Using VASP at the LAK level, we computed the density, lattice parameter b and lattice parameter c of 8 crystals of space group Pmma. The table collects these results. The mean atomic mass is included for comparison. It is taken from the formula and does not depend on the calculations.

| crystal | mean atomic mass (u) | density (g/cm³) | b (Å) | c (Å) |
|---|---|---|---|---|
| SiSn | 73.40 | 4.3 | 4.3137 | 6.17 |
| LaZrNO2 | 55.23 | 6.2 | 4.0218 | 6.11 |
| LaHfNO2 | 72.68 | 8.4 | 4.0030 | 6.00 |
| LaTiNO2 | 46.56 | 6.1 | 3.8979 | 5.73 |
| SiC | 20.05 | 3.1 | 3.3919 | 4.75 |
| PtMo | 145.52 | 15.4 | 2.7572 | 5.02 |
| PtW | 189.46 | 20.3 | 2.7543 | 5.00 |
| VPt | 123.01 | 14.2 | 2.7041 | 4.82 |

Of the crystals in the table, PtW has the highest density, 20.3 g/cm³, and SiC has the lowest, 3.1 g/cm³. Crystals with a higher density mostly have a higher mean atomic mass as well, although this is a tendency rather than a strict rule. A counterexample is found in LaZrNO2 and SiSn: 6.2 g/cm³ against 4.3 g/cm³ in density, so LaZrNO2 has the higher density, but 55.23 u against 73.40 u in mean atomic mass, so its mean atomic mass is lower. The lower density of SiSn comes from how much space its atoms occupy. Its volume per atom is 28.11 Å³, compared with 14.84 Å³ for LaZrNO2, and this outweighs its heavier atoms. Because density is mean atomic mass over volume per atom, nothing more is needed to explain the result. Among the crystals that contain platinum, 3 in number, the density averages 16.6 g/cm³. The other crystals average 5.6 g/cm³. Along LaTiNO2 6.1 g/cm³, LaZrNO2 6.2 g/cm³, LaHfNO2 8.4 g/cm³, where a single element is replaced by the next one down its group, the density increases steadily.